# Crystals of three elements: density and volume per atom

The density and volume per atom shown for these 8 crystals of three elements come from PET-OMat-S calculations run in UPET 0.3.1. The mean atomic mass is derived from the formula alone.

| crystal | structure | density (g/cm³) | volume per atom (Å³) | mean atomic mass (u) |
|---|---|---|---|---|
| Na3LiCl4 | P-43m | 1.625 | 27.811 | 27 |
| Ga4InN5 | I-4m2 | 6.136 | 12.551 | 46 |
| Be3BiP | Pmm2 | 5.353 | 16.564 | 53 |
| CdZnS2 | P-4m2 | 4.362 | 23.020 | 60 |
| TaVNi4 | Pmmn | 10.419 | 12.396 | 78 |
| InB3Sb4 | Pmm2 | 6.005 | 21.926 | 79 |
| Ga4Sb3P | Amm2 | 5.071 | 27.637 | 84 |
| CdSnSb2 | P-4m2 | 5.434 | 36.263 | 119 |

Of the crystals listed, TaVNi4 has the highest density, at 10.419 g/cm³, and Na3LiCl4 the lowest, at 1.625 g/cm³. Crystals with a larger volume per atom tend to have a lower density, though not in every case. Compared with CdZnS2, CdSnSb2 has the larger volume per atom (36.263 Å³ against 23.020 Å³) and still the higher density (5.434 g/cm³ against 4.362 g/cm³). CdSnSb2 is denser than CdZnS2 although its volume per atom is larger. The reason is the higher mean atomic mass, 119 u against 60 u, since density is the mean atomic mass divided by the volume per atom.